## Change in volume per atom and distance to the site's neighbours across tungsten-doped crystals

MACE calculations with MACE-MPA-0 give the change in volume per atom and distance to the site's neighbours of the 13 tungsten-doped crystals listed here.

| crystal | crystal structure | defect | change in volume (%) | mean distance to neighbours (Å) |
|---|---|---|---|---|
| Pd | fcc | W-doped, cell of 27 atoms | -0.689 | 2.7456 |
| Cu | fcc | W-doped, cell of 27 atoms | 1.260 | 2.6012 |
| CdSe | wurtzite | W-doped, cell of 36 atoms | -0.576 | 2.4611 |
| TaNbMo2P4 | Amm2 | W-doped, cell of 24 atoms | -0.029 | 2.4588 |
| ZnS | P6_3mc | W-doped, cell of 48 atoms | -0.105 | 2.3319 |
| ZrTiN2 | R-3m | W-doped, cell of 28 atoms | 0.044 | 2.2103 |
| Ta3AlC2 | P6_3/mmc | W-doped, cell of 48 atoms | -0.234 | 2.2058 |
| TaVC2 | R-3m | W-doped, cell of 28 atoms | -0.270 | 2.1855 |
| MoN | WC type | W-doped, cell of 36 atoms | -0.084 | 2.1635 |
| Hf2Mo2C3 | R3m | W-doped, cell of 28 atoms | 0.159 | 2.1283 |
| Li2NbBiO6 | R3 | W-doped, cell of 40 atoms | -1.044 | 1.9694 |
| Ta2O5 | Pbam | W-doped, cell of 28 atoms | 1.167 | 1.8955 |
| YVO4 | I4_1/a | W-doped, cell of 24 atoms | 0.956 | 1.8461 |

The change in volume per atom ranges from -1.044 % for W-doped Li2NbBiO6 to 1.260 % for W-doped Cu. Sorting by change in volume per atom reveals no consistent pattern in the distance to the site's neighbours.